### Computed values: net spin moment per atom and volume per atom of crystals of space group Pmm2

Below you will find 13 crystals of space group Pmm2. Their net spin moment per atom and volume per atom were calculated with PBE, and VASP was the program used.

| crystal | net moment per atom (μB) | volume per atom (Å³) |
|---|---|---|
| Co3Rh | 1.42 | 11.9 |
| Co3Ir | 1.28 | 11.9 |
| Co3NiPdPt | 1.15 | 12.6 |
| Fe3NiPdPt | 1.65 | 13.1 |
| MgZnFeNi | 0.72 | 13.6 |
| Mn4Fe3CoPt4 | 2.15 | 14.0 |
| Ti2NbAl3Co2 | 0.16 | 14.6 |
| Fe3CoAg4Pt4 | 1.06 | 15.2 |
| CoAg2Au | 0.46 | 16.3 |
| Lu4CoNi2Ge12 | 0.00 | 18.2 |
| Lu4CoSn8 | 0.00 | 24.3 |
| Ta3VSe10 | 0.06 | 26.0 |
| Ba3NiAgHg9 | 0.00 | 28.6 |

One trend stands out: when the net spin moment per atom is larger, the volume per atom is in most cases smaller. Exceptions do occur, such as Mn4Fe3CoPt4 compared with Co3Ir. With 2.15 μB against 1.28 μB, Mn4Fe3CoPt4 has the larger net spin moment per atom, but its volume per atom (14.0 Å³) is larger than that of Co3Ir (11.9 Å³).